Computed values of change in volume per atom and distance to the site's neighbours for point defects in crystals that contain aluminium

The table lists the change in volume per atom and distance to the site's neighbours of 6 point defects in crystals that contain aluminium, as calculated with GFN1-xTB in tblite 0.8.0.

| crystal | crystal structure | defect | change in volume (%) | mean distance to neighbours (Å) |
|---|---|---|---|---|
| GaAlAs2 | P-4m2 | Sn-doped, +2% biaxial strain in the (001) plane, cell of 32 atoms | 1.4 | 2.72 |
| AlGa2As3 | Imm2 | Te-doped, +0.75% biaxial strain in the (001) plane, cell of 30 atoms | 2.5 | 2.71 |
| Al2GaAs2P | Cm | Se-doped, cell of 36 atoms | 1.8 | 2.51 |
| Al3AsP2 | P3m1 | Se-doped, cell of 24 atoms | 3.3 | 2.51 |
| Al2GaAs3 | I-4m2 | 6.67% S | 1.4 | 2.46 |
| Al5AsP4 | I-4m2 | S-doped, cell of 30 atoms | 1.7 | 2.44 |

Knowing the change in volume per atom of a crystal in this table gives no clear indication of its distance to the site's neighbours.